The elastic constant C13, lattice parameter a and shear modulus of crystals of space group I4mm that contain nitrogen

Using SevenNet-0 in SevenNet, I worked out the elastic constant C13, lattice parameter a and shear modulus for 8 crystals of space group I4mm that contain nitrogen, and these calculated values make up the table below.

```
crystal     C13 (GPa)   a (Å)  shear modulus (GPa)
HfTa2Nb2N5      226.8  3.0787               106.69
ZrTiCrN3        187.2  3.0756                86.59
ZrTiVN3         135.9  3.0988                94.50
Zr2HfCN2        130.8  3.2727               116.59
ZrTiMoN3        128.1  3.1278                68.38
ZrHf2CN2        126.0  3.2523               115.47
ZrNbCrN3        122.4  3.1353                96.04
AlGaInN3        114.0  2.9587                71.68
```

Of the crystals in the table, Zr2HfCN2 has the highest shear modulus (116.59 GPa) and ZrTiMoN3 has the lowest shear modulus (68.38 GPa). Broadly speaking, the shear modulus and the lattice parameter a rise together, though there are some exceptions. HfTa2Nb2N5 goes against this. Its shear modulus is higher than that of ZrTiMoN3 (106.69 GPa against 68.38 GPa), yet its lattice parameter a is smaller (3.0787 Å against 3.1278 Å). Averaged over the 3 crystals that contain hafnium, the shear modulus is 112.92 GPa, compared with 83.44 GPa for the rest.